Values of maximum zone-centre phonon frequency without LO shift, Young's modulus, bulk modulus and transverse speed of sound across crystals of space group R3m that contain selenium

The table below holds the maximum zone-centre phonon frequency without LO shift, Young's modulus, bulk modulus and transverse speed of sound of 10 crystals of space group R3m that contain selenium, obtained from r2SCAN calculations performed in VASP 6.6.1.

```
crystal     max. phonon at Γ, no LO shift (cm⁻¹)  Young's modulus (GPa)  bulk modulus (GPa)  transverse speed of sound (km/s)
MgSe                                      317.71                  47.86               50.37                             2.334
AlCdSbSe                                  343.18                  62.31               52.98                             2.217
Mg2TeSe                                   303.36                  41.81               42.89                             2.096
AlHgSbSe                                  351.67                  60.65               50.45                             1.966
MgCdSe2                                   282.96                  44.50               51.00                             1.923
MgCd3Se2S2                                321.23                  45.70               55.34                             1.913
Cd2TeSe                                   173.85                  39.72               45.36                             1.619
MgHg3Se2S2                                297.10                  41.42               53.63                             1.521
HgCdSe2                                   180.43                  38.99               50.74                             1.460
Hg2TeSe                                   158.30                  36.02               44.03                             1.307
```

In most cases, the Young's modulus is higher where the maximum zone-centre phonon frequency without LO shift is higher. The trend does not hold for Mg2TeSe and MgCdSe2. Although the maximum zone-centre phonon frequency without LO shift of Mg2TeSe is higher (303.36 cm⁻¹ versus 282.96 cm⁻¹), its Young's modulus, 41.81 GPa, is lower than that of MgCdSe2, 44.50 GPa. For the 3 crystals that contain tellurium, the maximum zone-centre phonon frequency without LO shift averages 211.84 cm⁻¹, compared with 299.18 cm⁻¹ for the rest. AlHgSbSe has the highest maximum zone-centre phonon frequency without LO shift in the table at 351.67 cm⁻¹, while Hg2TeSe has the lowest at 158.30 cm⁻¹.